### On the lattice parameter b, lattice parameter a and density of states near the Fermi level of crystals of space group F222

The lattice parameter b, lattice parameter a and density of states near the Fermi level of 6 crystals of space group F222 were calculated with PW91 by means of SIESTA 5.4.2. The values are reported in the table below. The mean atomic mass is included for comparison. It is obtained from the formula rather than from the calculations.

| crystal | b (Å) | a (Å) | mean atomic mass (u) | DOS within 0.2 eV of the Fermi level (states/eV per atom) |
|---|---|---|---|---|
| TiVSi4 | 8.16 | 4.71 | 35.19 | 0.340 |
| TiWSi4 | 8.34 | 4.70 | 57.34 | 0.333 |
| TiTaSi4 | 8.35 | 4.83 | 56.86 | 0.265 |
| TiNbSi4 | 8.36 | 4.83 | 42.19 | 0.266 |
| HfTiSi4 | 8.50 | 4.96 | 56.45 | 0.348 |
| ScTaIn2As2 | 9.30 | 5.45 | 100.90 | 0.529 |

Crystals with a larger lattice parameter b tend to have a larger lattice parameter a as well. An exception is provided by TiWSi4 and TiVSi4. The lattice parameter b is larger for TiWSi4, at 8.34 Å compared with 8.16 Å, yet the lattice parameter a of TiWSi4 is smaller, at 4.70 Å compared with 4.71 Å. The largest lattice parameter a in the table is found for ScTaIn2As2 (5.45 Å), and the smallest lattice parameter a for TiWSi4 (4.70 Å).